# Computed maximum shift of a host atom, outward shift of the neighbours and defect formation energy for a set of point defects in crystals that contain silicon

This table gives maximum shift of a host atom, outward shift of the neighbours and defect formation energy for 8 point defects in crystals that contain silicon. The values are not measured. They were calculated with PBEsol, using Quantum ESPRESSO 7.5.

```
crystal    crystal structure                                             defect  max. shift of a host atom (Å)  mean outward shift of neighbours (Å)  defect formation energy (eV)
Si7Ge                     Cm         Si vacancy (site 3 of 7), cell of 31 atoms                            2.0                                -0.571                          3.08
Si7C                   P-4m2         Si vacancy (site 2 of 4), cell of 31 atoms                            0.4                                -0.386                          2.44
Si                   diamond                       Si vacancy, cell of 31 atoms                            0.2                                -0.169                          3.73
Si2GeO6                   C2                       Si vacancy, cell of 35 atoms                            0.5                                -0.089                         15.82
Ru2Si                   Pnma         Ru vacancy (site 2 of 2), cell of 23 atoms                            0.2                                -0.051                          1.86
ScAuSi                 P-6m2  Au-on-Sc antisite (site 2 of 2), cell of 24 atoms                            0.1                                -0.024                          2.95
Zr3Ti2Si3           P6_3/mcm                       Zr vacancy, cell of 31 atoms                            0.1                                -0.010                          4.13
NbSi2C3                 P3m1         Si vacancy (site 2 of 2), cell of 23 atoms                            0.2                                 0.182                          5.31
```

The largest outward shift of the neighbours in the table belongs to the Si vacancy in NbSi2C3 (0.182 Å), and the smallest to the Si vacancy in Si7Ge (-0.571 Å). In general, the maximum shift of a host atom is smaller where the outward shift of the neighbours is larger, although there are exceptions. The tendency does not hold for the Si vacancy in NbSi2C3 and the Au-on-Sc antisite in ScAuSi. For the Si vacancy in NbSi2C3, the outward shift of the neighbours is 0.182 Å and the maximum shift of a host atom is 0.2 Å. For the Au-on-Sc antisite in ScAuSi, they are -0.024 Å and 0.1 Å. So the Si vacancy in NbSi2C3 has the larger outward shift of the neighbours but the larger maximum shift of a host atom. The defects are neutral, and their energies are for atoms exchanged with the pure elements.